For 17 crystals that contain aluminium, the band gap, volume per atom and formation energy were calculated at the r2SCAN level using the unnamed plane-wave code. The results are collected in the following table. The mean atomic mass follows from the formula alone and is not computed.

| crystal | structure | band gap (eV) | mean atomic mass (u) | volume per atom (Å³) | formation energy (eV/atom) |
|---|---|---|---|---|---|
| Al5NiCu4 | Cm | 0.00 | 44.78 | 13.45 | -0.33 |
| AlGa7P6N2 | R3m | 0.00 | 45.56 | 17.84 | -0.42 |
| Al8Cu2AgAu | C222 | 0.00 | 53.98 | 15.93 | -0.09 |
| AlAu | Cmmm | 0.00 | 111.98 | 16.88 | -0.26 |
| AlGaIn2Se6 | P-6m2 | 0.00 | 80.02 | 24.59 | -0.61 |
| Al4Ni5Cu7 | P-43m | 0.00 | 52.89 | 11.56 | -0.29 |
| Zn2AlAgO4 | I-42m | 0.77 | 41.20 | 12.11 | -1.82 |
| ZnAlCuAs2 | Pmmm | 0.00 | 61.15 | 19.52 | 0.13 |
| AlInBAs3 | Imm2 | 0.48 | 62.90 | 21.28 | -0.13 |
| AlGa2InAs2N2 | Cm | 0.00 | 57.39 | 17.45 | -0.33 |
| Sc2AlGa4InO12 | P1 | 3.40 | 35.13 | 11.42 | -2.58 |
| Al6AsN5 | Cm | 0.29 | 25.57 | 12.01 | -1.20 |
| Al3NiRu2 | P4/mmm | 0.00 | 56.96 | 12.82 | -0.73 |
| LuAlGa2O6 | R3 | 4.26 | 43.74 | 10.14 | -2.77 |
| Al3Pt | Cu3Au type | 0.00 | 69.01 | 14.82 | -0.50 |
| Al5Ni | I4/mcm | 0.00 | 32.27 | 15.48 | -0.25 |
| AlGa2In2Sb5 | R3m | 0.00 | 100.49 | 31.51 | -0.22 |

Of all entries, AlGa2In2Sb5 has the largest volume per atom (31.51 Å³) and LuAlGa2O6 the smallest (10.14 Å³). A higher mean atomic mass mostly goes with a larger volume per atom in this table. Compare Al4Ni5Cu7 and Al5Ni: the mean atomic mass is 52.89 u for Al4Ni5Cu7 and 32.27 u for Al5Ni, so Al4Ni5Cu7 has the higher mean atomic mass. Its volume per atom, however, is smaller: 11.56 Å³ against 15.48 Å³. The 5 crystals that contain indium have a mean volume per atom of 21.25 Å³. The others have a mean of 14.38 Å³.